Crystals that contain lead: calculated minimum direct gaps

Calculated values of the minimum direct gaps are reported for 9 crystals that contain lead. The unnamed code was used throughout, with PBE0 as the method. The atomic positions and cell parameters had been optimized with PBE before these calculations were performed. The mean atomic mass is included for reference and is derived from the chemical formula rather than from the calculations.

| crystal | minimum direct gap (eV) | mean atomic mass (u) |
|---|---|---|
| BaTi2PbO6 (Imm2) | 4.79 | 53.63 |
| PbTiO3 (cubic perovskite) | 3.47 | 60.61 |
| ZrTi2Pb3O9 (P-3m1) | 4.23 | 63.50 |
| ZrTi2Pb3O9 (P4mm) | 4.61 | 63.50 |
| ZrTi2Pb3O9 (P4/mmm) | 3.76 | 63.50 |
| PbZrO3 (cubic perovskite) | 4.15 | 69.28 |
| HfTi2Pb3O9 (P4/mmm) | 3.76 | 69.32 |
| SrHf2PbO6 (I-42m) | 5.38 | 74.78 |
| Pb4SeS3 (R-3m) | 1.47 | 125.49 |

The smallest minimum direct gap is obtained for Pb4SeS3, with 1.47 eV, and the largest for SrHf2PbO6, with 5.38 eV. The minimum direct gap does not vary in any systematic way with the mean atomic mass for these crystals.